## Computed Drude plasma energy, formation energy and product of resistivity and mean free path of crystals that contain germanium

Below are the Drude plasma energy, formation energy and product of resistivity and mean free path of 7 crystals that contain germanium. None of these numbers are measured. They come from PBEsol calculations done in the unnamed code.

\begin{tabular}{lrrr}
\hline
crystal & Drude plasma energy (eV) & formation energy (eV/atom) & resistivity × mean free path (×10⁻¹⁶ Ω m²) \\
\hline
SiGe2 (fluorite) & 10.337 & 0.34 & 5.9 \\
TaRuGe (P4/nmm) & 4.302 & -0.33 & 11.6 \\
WMoSi3Ge (P4mm) & 2.540 & -0.42 & 49.3 \\
TiMoGe4 (P4/mmm) & 4.332 & -0.32 & 15.0 \\
CoNiGe2 (P4/mmm) & 5.701 & -0.10 & 8.4 \\
TiTaGe2 (Pmmm) & 5.554 & -0.26 & 9.3 \\
LiAuGe (P6\_3/mmc) & 6.543 & -0.40 & 11.8 \\
\hline
\end{tabular}

SiGe2 has the highest formation energy, at 0.34 eV/atom, while WMoSi3Ge has the lowest, at -0.42 eV/atom. Crystals with a higher formation energy tend to have a smaller product of resistivity and mean free path, though this is a tendency rather than a strict rule. The trend does not hold everywhere. TiMoGe4 has a higher formation energy than TaRuGe (-0.32 eV/atom vs. -0.33 eV/atom), and still its product of resistivity and mean free path (15.0 ×10⁻¹⁶ Ω m²) is larger than that of TaRuGe (11.6 ×10⁻¹⁶ Ω m²).